**Computed transverse speed of sound, Young's modulus, mean nearest-neighbour distance and longitudinal speed of sound for crystals of four elements**

The table below lists the calculated transverse speed of sound, Young's modulus, mean nearest-neighbour distance and longitudinal speed of sound of 15 crystals of four elements. All values were obtained with MACE-MPA-0 in MACE.

```
crystal     structure  transverse speed of sound (km/s)  Young's modulus (GPa)  mean nearest-neighbour distance (Å)  longitudinal speed of sound (km/s)
KTlAg6Se4          Cm                              1.12                   22.6                               2.7711                                 2.4
AlGaIn3As5        R3m                              2.15                   60.7                               2.5583                                 4.2
LaYAu2O4        P-6m2                              1.89                   76.9                               2.1154                                 4.3
AlGa3SbAs3       P3m1                              2.41                   71.6                               2.5131                                 4.4
YMn6Ge4Sn2      P-6m2                              3.04                  164.2                               2.6620                                 4.8
Mn3Fe3SbP2        P-6                              2.57                  133.2                               2.3399                                 5.0
Ba4TiRuO8        Cmmm                              2.77                  121.6                               2.2358                                 5.1
TaNbAsP          P3m1                              3.33                  269.7                               2.5456                                 5.8
ScGaIn4N6        C2/m                              3.38                  217.5                               2.2747                                 6.1
HfTiTa2Si8         Cm                              3.78                  267.0                               2.5069                                 6.4
Nb2RuWO8          P-1                              3.16                  204.6                               2.0517                                 6.6
Mg4HfSnO8        C2/m                              3.63                  175.2                               2.0444                                 6.7
Al3BAs2P2        Pmm2                              3.52                  104.3                               2.2962                                 6.7
Cr4Fe3RuN2     I4/mmm                              3.88                  301.4                               2.0279                                 6.8
K2TaRuO6        Fm-3m                              3.78                  218.9                               2.1483                                 6.8
```

The largest mean nearest-neighbour distance in the table belongs to KTlAg6Se4 (2.7711 Å), and the smallest belongs to Cr4Fe3RuN2 (2.0279 Å). There is a broad tendency for the mean nearest-neighbour distance to be smaller in crystals whose longitudinal speed of sound is higher. The trend does not hold for HfTiTa2Si8 and LaYAu2O4. Although the longitudinal speed of sound of HfTiTa2Si8, 6.4 km/s, is higher than that of LaYAu2O4, 4.3 km/s, its mean nearest-neighbour distance is larger, at 2.5069 Å against 2.1154 Å.